# Current results on band gap, density and formation energy for crystals that contain phosphorus

So far I have finished 10 crystals that contain phosphorus. The table shows their band gap, density and formation energy, all calculated with PBE in SIESTA.

```
crystal	structure	band gap (eV)	density (g/cm³)	formation energy (eV/atom)
Al4SbP3	Amm2	0.47	2.88	-0.459
Li3PO4	I4/mmm	2.13	3.02	-1.888
B2PN	Cm	0.15	3.03	-0.410
AlGa2P3	Cm	1.45	3.38	-0.484
La2Be3P4	P-6m2	0.00	3.56	-0.640
ZnSiAsP	R3m	0.00	3.87	-0.029
Ga5AsP4	I-4m2	1.23	4.16	-0.403
GaInSbP	Cm	0.00	4.93	-0.183
Sr2Tl2PN	Pmmm	0.00	5.92	-0.193
TaNb3P4	Cc	0.00	7.55	-1.018
```

As far as I can see, the density tends to run against the band gap: where the band gap is larger, the density is usually lower. The trend fails for AlGa2P3 and Al4SbP3. AlGa2P3 leads in band gap, 1.45 eV to 0.47 eV, and yet its density of 3.38 g/cm³ is higher than the 2.88 g/cm³ of Al4SbP3.